# Minimum optical phonon frequency and band gap across crystals that contain lutetium

For 11 crystals that contain lutetium I calculated the minimum optical phonon frequency and band gap with r2SCAN+D3(BJ), using the unnamed plane-wave code, and collected the results in the table below.

\begin{tabular}{lrr}
\hline
crystal & min. optical phonon at Γ (cm⁻¹) & band gap (eV) \\
\hline
LuNbO4 (I4\_1/a) & 106.71 & 4.2 \\
LuYAl2O6 (Imm2) & 83.02 & 5.1 \\
LaLuO3 (P-6m2) & 82.99 & 2.2 \\
Lu2O3 (Ia-3) & 82.04 & 4.1 \\
Ba2LuSbO6 (Fm-3m) & 69.39 & 4.5 \\
LuSbO4 (I4\_1/a) & 61.63 & 3.1 \\
LuInCu2O4 (P-3m1) & 31.06 & 1.0 \\
Lu2Zr2O7 (Fd-3m) & 26.76 & 2.8 \\
LuBiS2O (P4/nmm) & 24.74 & 1.0 \\
LuYIn2O6 (Imm2) & -127.74 & 2.7 \\
Ca2LuTaO6 (P4/mmm) & -207.12 & 0.9 \\
\hline
\end{tabular}

The minimum optical phonon frequency ranges from −207.12 cm⁻¹ for Ca2LuTaO6 up to 106.71 cm⁻¹ for LuNbO4. Looking down the columns, crystals with a higher minimum optical phonon frequency usually also show a larger band gap. Compare LaLuO3 with LuSbO4. Although LaLuO3 has the higher minimum optical phonon frequency, 82.99 cm⁻¹ against 61.63 cm⁻¹, its band gap of 2.2 eV is smaller than that of LuSbO4, 3.1 eV. Compare LaLuO3 and Lu2O3. Their minimum optical phonon frequency is almost equal, 82.99 cm⁻¹ and 82.04 cm⁻¹, while the band gap is 2.2 eV for LaLuO3 and 4.1 eV for Lu2O3. The phonon frequencies are listed below. Where a value is negative, it stands for an imaginary frequency, which tells us that the structure is not stable in the form given here.